Crystals of the CdI2 type: lattice parameter c and density

We consider here 9 crystals of the CdI2 type, whose lattice parameter c and density were computed with r2SCAN in the unnamed code and are listed in the table that follows.

```
crystal	c (Å)	density (g/cm³)
Nb2B	5.0287	7.40
Al2Cu	6.2021	4.56
Cu2Pt	6.3004	13.71
BaSi2	5.3781	4.19
AuPd2	6.8769	14.37
Al2Pt	6.2044	9.00
Cu2Ir	6.2935	13.96
Ag2Cl	6.0081	7.16
CdSi2	4.9539	4.69
```

Of the crystals in the table, AuPd2 has the largest lattice parameter c, at 6.8769 Å, and CdSi2 the smallest, at 4.9539 Å. In most cases, the crystal with the larger lattice parameter c of a given pair is also the one with the higher density.

Compare Al2Cu with Nb2B: the lattice parameter c is larger for Al2Cu (6.2021 Å, against 5.0287 Å), whereas the density is lower (4.56 g/cm³, against 7.40 g/cm³). The tendency is also broken by BaSi2 and CdSi2. Of the two, BaSi2 has the larger lattice parameter c, 5.3781 Å as against 4.9539 Å, while its density (4.19 g/cm³) is nonetheless lower than that of CdSi2 (4.69 g/cm³). Although the lattice parameter c of Al2Cu, 6.2021 Å, is close to that of Al2Pt, 6.2044 Å, their densities differ markedly, at 4.56 g/cm³ and 9.00 g/cm³.